Results for crystals that contain gallium: mean nearest-neighbour distance and minimum optical phonon frequency

We calculated the mean nearest-neighbour distance and minimum optical phonon frequency of 11 crystals that contain gallium with SevenNet-0, using SevenNet 0.13.0. The results are collected in the table.

<table>
<tr><th>crystal</th><th>mean nearest-neighbour distance (Å)</th><th>min. optical phonon at Γ (cm⁻¹)</th></tr>
<tr><td>MgZnGa4N4F4 (F-43m)</td><td>1.98</td><td>40.9</td></tr>
<tr><td>Ga5Sb2AsP2 (Cm)</td><td>2.46</td><td>48.4</td></tr>
<tr><td>GaInCdO4 (R3m)</td><td>2.07</td><td>62.1</td></tr>
<tr><td>InGaZnO4 (R3m)</td><td>2.01</td><td>81.7</td></tr>
<tr><td>AlGaIn2Se6 (P-6m2)</td><td>2.60</td><td>-77.0</td></tr>
<tr><td>GaIn2SbAs2 (Imm2)</td><td>2.60</td><td>56.9</td></tr>
<tr><td>GaInSe2 (I222)</td><td>2.69</td><td>-59.0</td></tr>
<tr><td>Ga2InAs3 (Imm2)</td><td>2.52</td><td>64.1</td></tr>
<tr><td>YGa3Te4 (I422)</td><td>2.90</td><td>-48.7</td></tr>
<tr><td>GaMo4P2C (P-3m1)</td><td>2.35</td><td>67.9</td></tr>
<tr><td>Lu2Ga2SbAsP2 (Pmm2)</td><td>2.53</td><td>11.9</td></tr>
</table>

At the top of the range for minimum optical phonon frequency was InGaZnO4 with 81.7 cm⁻¹. At the bottom was AlGaIn2Se6 with -77.0 cm⁻¹. On the whole, the minimum optical phonon frequency tended to be lower where the mean nearest-neighbour distance was larger. An exception to this was found in Ga2InAs3 compared with MgZnGa4N4F4: 2.52 Å against 1.98 Å for the mean nearest-neighbour distance, which is larger for Ga2InAs3, but 64.1 cm⁻¹ against 40.9 cm⁻¹ for the minimum optical phonon frequency, which is higher for Ga2InAs3.

In the phonon table, negative frequencies stood for imaginary ones, which meant that the structure was not stable in this form.